Overview of longitudinal speed of sound, mean nearest-neighbour distance, maximum zone-centre phonon frequency without LO shift and Poisson's ratio for crystals that contain cobalt

The table below lists the longitudinal speed of sound, mean nearest-neighbour distance, maximum zone-centre phonon frequency without LO shift and Poisson's ratio of 19 crystals that contain cobalt, all calculated with MACE-MPA-0 in MACE.

```
crystal     structure  longitudinal speed of sound (km/s)  mean nearest-neighbour distance (Å)  max. phonon at Γ, no LO shift (cm⁻¹)  Poisson's ratio
Al3CoNiPt        C2/m                               5.430                               2.4951                                345.87            0.371
Fe3Co2Pt        P-3m1                               5.319                               2.4888                                254.54            0.361
Co3Ni2Si10       C2/m                               7.608                               2.3182                                359.62            0.341
Al3CoAg2         P3m1                               4.849                               2.6007                                292.53            0.336
Fe2Co4SiPb       R-3m                               5.215                               2.3751                                379.46            0.334
CoNiSiGe       Pmc2_1                               5.870                               2.3102                                339.94            0.318
CoNi3B2            C2                               6.869                               2.1167                                500.71            0.317
CoNi2Cu          P3m1                               5.576                               2.4768                                272.92            0.314
TaAlCoCu         P4mm                               5.291                               2.5163                                313.21            0.308
CrCo2NiB4          Pm                               7.809                               1.9687                                699.72            0.304
AlCoRuGe         P4mm                               6.361                               2.5238                                330.76            0.304
Co2NiPd         P-6m2                               5.869                               2.5157                                251.22            0.301
Sr4CoCuN4        C2/m                               4.583                               2.0935                                720.37            0.296
CoNi2Pt          P2/m                               5.370                               2.5821                                259.79            0.294
MnFeCoNi5        Pmm2                               6.132                               2.4952                                261.93            0.281
MnCo5Ni2       I4/mmm                               6.079                               2.5022                                256.57            0.270
CoNiRu           P3m1                               6.300                               2.5213                                239.84            0.269
CoRu             P2/m                               6.426                               2.5519                                207.04            0.260
NaLiCo2O4        P2/m                               6.307                               2.0273                                531.61            0.250
```

On the whole, the maximum zone-centre phonon frequency without LO shift and the mean nearest-neighbour distance move in opposite directions: a higher maximum zone-centre phonon frequency without LO shift tends to come with a smaller mean nearest-neighbour distance. The trend breaks for AlCoRuGe and Fe3Co2Pt. AlCoRuGe has a maximum zone-centre phonon frequency without LO shift of 330.76 cm⁻¹ and Fe3Co2Pt one of 254.54 cm⁻¹, yet the mean nearest-neighbour distance is 2.5238 Å for AlCoRuGe and 2.4888 Å for Fe3Co2Pt, so larger for AlCoRuGe.